Calculated density of states near the Fermi level, density and mean nearest-neighbour distance for crystals of two elements

The table lists density of states near the Fermi level, density and mean nearest-neighbour distance for 10 crystals of two elements, calculated with r2SCAN in GPAW. Unlike the other columns, the mean atomic mass needs no calculation: the formula fixes it.

```
crystal   structure  DOS within 0.2 eV of the Fermi level (states/eV per atom)  density (g/cm³)  mean atomic mass (u)  mean nearest-neighbour distance (Å)
NbW3     Cu3Au type                                                       1.38            15.90                161.11                                2.876
CuW            R-3m                                                       0.59            14.51                123.69                                2.686
WP          WC type                                                       0.37            12.30                107.41                                2.459
CuAg         P4/mmm                                                       0.28             9.81                 85.71                                2.720
InSb      CsCl type                                                       0.56             7.32                118.29                                3.267
NbO           Pm-3m                                                       0.33             7.26                 54.45                                2.106
AlAg             Pm                                                       0.26             6.80                 67.43                                2.758
AlAg           Cmmm                                                       0.25             6.67                 67.43                                2.718
MnB2           R-3m                                                       0.52             5.63                 25.52                                1.854
Si3Sn          Pmma                                                       0.08             3.63                 50.74                                2.423
```

The density of states near the Fermi level is highest for NbW3 and lowest for Si3Sn, at 1.38 states/eV per atom and 0.08 states/eV per atom. Crystals with a higher density of states near the Fermi level mostly have a higher density. MnB2 and CuAg run against this: MnB2 has the higher density of states near the Fermi level (0.52 states/eV per atom against 0.28 states/eV per atom), yet its density is lower, 5.63 g/cm³ against 9.81 g/cm³.